## Calculated formation energy, density and volume per atom of crystals that contain silicon

Using GPAW 26.7.0 with PW91, formation energy, density and volume per atom were computed for 14 crystals that contain silicon, and these values make up the table below. Keep in mind that the mean atomic mass follows from the formula alone.

```
crystal,structure,formation energy (eV/atom),density (g/cm³),mean atomic mass (u),volume per atom (Å³)
ZnHgSiS4,I-4,-0.575,4.29,60,23.369
Al2Si,CdI2 type,0.165,2.87,27,15.846
ZnHgSiTe4,I-4,-0.202,5.75,115,33.209
SiPb,CsCl type,0.589,8.10,118,24.125
HfSiO4,F-43m,-3.031,3.16,45,23.663
NiPdRuSi6,P3m1,-0.260,5.33,48,15.050
IrRuSi2,P4/mmm,-0.381,10.99,87,13.204
CoSi,CsCl type,-0.345,6.61,44,10.922
VSi3,Pm-3n,0.099,4.10,34,13.674
NiSi,CsCl type,-0.230,6.26,43,11.511
Si3Sn,P-4m2,0.125,3.53,51,23.851
ZnHgSiSe4,I-4,-0.456,5.39,87,26.852
PtSi,P2_13,-0.434,12.06,112,15.367
SiGeO4,I-4,-2.167,2.87,27,15.909
```

- Along ZnHgSiS4 4.29 g/cm³, ZnHgSiSe4 5.39 g/cm³, ZnHgSiTe4 5.75 g/cm³, where one element moves down its group, the density goes up with each step.
- Next, set mean atomic mass against density. On the whole, the crystals with a higher mean atomic mass are those with a higher density.
- Compare ZnHgSiS4 with CoSi. With 60 u against 44 u, ZnHgSiS4 has the higher mean atomic mass, and still its density is lower: 4.29 g/cm³ against 6.61 g/cm³.
- Why is ZnHgSiS4 less dense than CoSi despite its heavier atoms? Each atom occupies more space (23.369 Å³ against 10.922 Å³), and since density is mean atomic mass over volume per atom, this outweighs the extra mass.